Below are PBE values of formation energy, density and mean nearest-neighbour distance for 10 crystals of space group Pm, all calculated with GPAW 26.7.0.

```json
[
  {"crystal": "SiGe2", "formation energy (eV/atom)": 0.027, "density (g/cm³)": 4.231, "mean nearest-neighbour distance (Å)": 2.4294},
  {"crystal": "Ga2Au2SeS3", "formation energy (eV/atom)": -0.181, "density (g/cm³)": 7.564, "mean nearest-neighbour distance (Å)": 2.5030},
  {"crystal": "In8Sb3As5", "formation energy (eV/atom)": -0.186, "density (g/cm³)": 5.402, "mean nearest-neighbour distance (Å)": 2.7066},
  {"crystal": "Re3MoSb2S4", "formation energy (eV/atom)": -0.249, "density (g/cm³)": 9.070, "mean nearest-neighbour distance (Å)": 2.4315},
  {"crystal": "Cd3HgPd3Sn", "formation energy (eV/atom)": -0.262, "density (g/cm³)": 10.652, "mean nearest-neighbour distance (Å)": 2.7884},
  {"crystal": "CoNiPd2Ge4", "formation energy (eV/atom)": -0.358, "density (g/cm³)": 8.621, "mean nearest-neighbour distance (Å)": 2.4096},
  {"crystal": "Nb3MoSi4", "formation energy (eV/atom)": -0.476, "density (g/cm³)": 6.622, "mean nearest-neighbour distance (Å)": 2.5333},
  {"crystal": "Cd3HgSe3S", "formation energy (eV/atom)": -0.532, "density (g/cm³)": 5.792, "mean nearest-neighbour distance (Å)": 2.6274},
  {"crystal": "NiPdPt4Si3", "formation energy (eV/atom)": -0.619, "density (g/cm³)": 13.334, "mean nearest-neighbour distance (Å)": 2.4173},
  {"crystal": "Zr3HfSi4", "formation energy (eV/atom)": -0.918, "density (g/cm³)": 6.659, "mean nearest-neighbour distance (Å)": 2.6060}
]
```

Within these crystals, the density gives little guide to the mean nearest-neighbour distance. The mean nearest-neighbour distance is largest for Cd3HgPd3Sn, at 2.7884 Å, and smallest for CoNiPd2Ge4, at 2.4096 Å.